Below are 7 crystals of three elements with their degree of spin polarisation near the Fermi level, Fermi velocity and net spin moment per atom. All values are calculated: PBE, run in SIESTA 5.4.2. The structures were relaxed beforehand with PBEsol.

```
crystal            degree of spin polarisation (%)  mean Fermi velocity (×10⁵ m/s)  net moment per atom (μB)
FeCoPt2 (Heusler)                               83                             2.6                      1.41
MnFeTe2 (P-3m1)                                 29                             3.6                      1.23
MnInNi2 (Heusler)                               34                             4.7                      1.05
MnGaNi2 (Heusler)                               33                             4.4                      1.02
MnAlAu2 (Heusler)                               27                             8.2                      0.97
MnNi2Si (Heusler)                               29                             4.0                      0.95
CoNiPt2 (I-4m2)                                 59                             3.0                      0.82
```

Where the Fermi velocity is higher, the degree of spin polarisation near the Fermi level is mostly lower. MnInNi2 and MnFeTe2 go against this. MnInNi2 has the higher Fermi velocity (4.7 ×10⁵ m/s against 3.6 ×10⁵ m/s), yet its degree of spin polarisation near the Fermi level is higher: 34 % against 29 %. Of all entries, FeCoPt2 has the highest degree of spin polarisation near the Fermi level (83 %) and MnAlAu2 the lowest (27 %).